**Computed outward shift of the neighbours, defect formation energy and maximum shift of a host atom for point defects in crystals that contain calcium**

The table that follows reports the outward shift of the neighbours, defect formation energy and maximum shift of a host atom of 8 point defects in crystals that contain calcium, each calculated with PET-MAD-S 1.6 in UPET 0.3.1.

| crystal | crystal structure | defect | mean outward shift of neighbours (Å) | defect formation energy (eV) | max. shift of a host atom (Å) |
|---|---|---|---|---|---|
| BaCaAl4 | Pmmm | Al-on-Ca antisite, cell of 24 atoms | 0.224 | 2.46 | 0.841 |
| Na4CaCS | P-6m2 | Ca vacancy, cell of 27 atoms | 0.173 | 1.11 | 0.673 |
| CaHfZnIr | F-43m | Zn-on-Hf antisite, cell of 32 atoms | 0.074 | 0.61 | 0.128 |
| Ca2Cu6P5 | I4/mmm | P vacancy (site 1 of 3), cell of 25 atoms | 0.025 | 1.56 | 0.162 |
| CaLiMg2 | P4/mmm | Li-on-Mg antisite, cell of 32 atoms | 0.011 | 0.14 | 0.053 |
| CaMg14Nb | P-6m2 | Mg vacancy (next to 2 Ca and 10 Mg), cell of 47 atoms | -0.026 | 0.74 | 0.323 |
| Ca3Zn2Cu2P4 | P-3m1 | Zn-on-Ca antisite (next to 6 Cu and 6 P), cell of 33 atoms | -0.051 | 3.48 | 0.132 |
| SrCa3Pb12 | Im-3m | Pb vacancy, cell of 31 atoms | -0.056 | 0.71 | 0.082 |

The maximum shift of a host atom ranges from 0.053 Å for the Li-on-Mg antisite in CaLiMg2 up to 0.841 Å for the Al-on-Ca antisite in BaCaAl4. There is a broad tendency for the defect formation energy to be higher in crystals whose maximum shift of a host atom is larger. The trend does not hold for the Ca vacancy in Na4CaCS and the Zn-on-Ca antisite in Ca3Zn2Cu2P4. Although the maximum shift of a host atom of the Ca vacancy in Na4CaCS, 0.673 Å, is larger than that of the Zn-on-Ca antisite in Ca3Zn2Cu2P4, 0.132 Å, its defect formation energy is lower, at 1.11 eV against 3.48 eV. Each defect is taken as neutral, and its energy refers to exchange of atoms with the pure elements.